Calculated mean nearest-neighbour distance and band gap of sheets that contain antimony

We report the mean nearest-neighbour distance and band gap of 6 sheets that contain antimony, calculated at the LDA level with the unnamed code.

| crystal | form | mean nearest-neighbour distance (Å) | band gap (eV) |
|---|---|---|---|
| Bi3Sb3Te5Se4 | single layer | 2.92 | 0.64 |
| Sb4Te4SeS | single layer | 2.80 | 0.70 |
| BiSbSe3 | 2 layers | 2.83 | 0.27 |
| BSb | single layer | 2.12 | 0.29 |
| BiSb3As2Te5Se4 | single layer | 2.81 | 0.41 |
| Sb3As3Te5Se4 | single layer | 2.78 | 0.50 |

Comparison of the mean nearest-neighbour distance with the band gap reveals no consistent trend across these crystals. The largest mean nearest-neighbour distance in the table belongs to Bi3Sb3Te5Se4 (2.92 Å), and the smallest to BSb (2.12 Å).